## Calculated band gap, electron affinity and ionisation energy for films with (11-20) faces

Here we have 10 films with (11-20) faces, and the table gives their band gap, electron affinity and ionisation energy as we calculate them with PBE+D3(BJ) in GPAW. We don't relax the structures in these runs. That step uses PBE, a different method, and happens first.

\begin{tabular}{lrrrrr}
\hline
crystal & crystal structure & film & band gap (eV) & electron affinity (eV) & ionisation energy (eV) \\
\hline
Ga2PN(11-20) & R3m & 7.1 Å & 0.98 & 4.35 & 5.334 \\
Al5B5Sb2N8(11-20) & – & 7 Å, Sb at the surface & 1.07 & 3.87 & 4.942 \\
ZnSiN2(11-20) & R-3m & 5.7 Å & 1.14 & 4.29 & 5.421 \\
Al3As2P(11-20) & P3m1 & 8.0 Å & 1.23 & 4.25 & 5.479 \\
Ga2InSb2P(11-20) & P3m1 & 4.3 Å & 1.40 & 3.57 & 4.970 \\
CuCl(11-20) & wurtzite & 7.6 Å & 1.44 & 3.64 & 5.074 \\
Li4IN(11-20) & R-3m & 5.8 Å & 1.74 & 1.51 & 3.254 \\
MgCd2Te3(11-20) & P3m1 & 7.0 Å & 1.80 & 3.61 & 5.408 \\
Cd2AsCl(11-20) & P3m1 & 4.5 Å & 1.81 & 3.59 & 5.397 \\
CdTe(11-20) & wurtzite & 7.0 Å & 1.82 & 3.64 & 5.463 \\
\hline
\end{tabular}

The band gap runs from 0.98 eV for Ga2PN(11-20) up to 1.82 eV for CdTe(11-20). The table shows a clear tendency. Crystals whose band gap is larger mostly have an electron affinity that is smaller. One exception shows up with CdTe(11-20) and Ga2InSb2P(11-20): CdTe(11-20) has the larger band gap (1.82 eV against 1.40 eV), and still its electron affinity is larger, 3.64 eV against 3.57 eV. Group the 3 crystals that contain cadmium together, and their mean band gap comes to 1.81 eV. The rest come to 1.29 eV.